Crystals of three elements: minimum direct gaps

Using rSCAN in GPAW, the minimum direct gaps were calculated for 10 crystals of three elements, and these values make up the table below. The crystal structures used here had already been relaxed with r2SCAN before these calculations were carried out. It should be said that the mean atomic mass does not come from the calculations but simply from the formula of each crystal.

```
crystal	mean atomic mass (u)	minimum direct gap (eV)
Sr3WO6 (R-3)	54.3	3.6
CdPbS2 (P3m1)	95.9	2.1
LiGaO2 (P6_3/mmc)	27.2	3.6
YAgS2 (P3m1)	65.2	2.7
AlAgSe2 (P-4m2)	73.2	1.3
In4SbP3 (P-43m)	84.2	0.3
Zn2CdTe3 (Cmc2_1)	104.3	1.5
BeTeO4 (I-4)	33.4	3.8
Be2TeSe (I-42d)	56.1	2.6
VTl3Se4 (I-43m)	122.5	1.8
```

The mean atomic mass and the minimum direct gap appear to be inversely linked, since a higher mean atomic mass generally comes with a smaller minimum direct gap in this set. An example that breaks the trend is VTl3Se4, whose mean atomic mass of 122.5 u is higher than the 84.2 u of In4SbP3, but whose minimum direct gap of 1.8 eV is larger than the 0.3 eV of In4SbP3. Of all the crystals in the table, BeTeO4 has the largest minimum direct gap at 3.8 eV, while In4SbP3 has the smallest minimum direct gap at 0.3 eV.